Electron affinity, ionisation energy and band gap of films with (10-10) faces: Calculated Values

This table covers 8 films with (10-10) faces. Their electron affinity, ionisation energy and band gap come from SCAN calculations run in VASP. Structures come from a prior relaxation with PBEsol.

```
crystal          crystal structure              film  electron affinity (eV)  ionisation energy (eV)  band gap (eV)
LiIO3(10-10)                  P6_3             4.7 Å                    1.73                     6.5            4.8
Al6SbAs5(10-10)               P31m             6.1 Å                    4.52                     5.5            1.0
AlN(10-10)                wurtzite            10.8 Å                    2.80                     5.9            3.1
AlAs(10-10)               wurtzite            10.4 Å                    3.77                     5.6            1.8
AlSb(10-10)               wurtzite            15.1 Å                    3.85                     5.0            1.2
SiC(10-10)                  P6_3mc  10.7 Å, H-capped                    2.26                     5.2            2.9
SiGe(10-10)               wurtzite  16.9 Å, H-capped                    3.63                     4.5            0.9
CdPbS2(10-10)                 R-3m             6.9 Å                    4.30                     5.7            1.4
```

At 4.52 eV, the electron affinity of Al6SbAs5(10-10) is the largest in the set, and at 1.73 eV, that of LiIO3(10-10) is the smallest. Where the electron affinity is larger, the band gap is usually smaller. Compare CdPbS2(10-10) with SiGe(10-10): the electron affinity is 4.30 eV against 3.63 eV, while the band gap is 1.4 eV against 0.9 eV, so CdPbS2(10-10) has the larger band gap despite the larger electron affinity.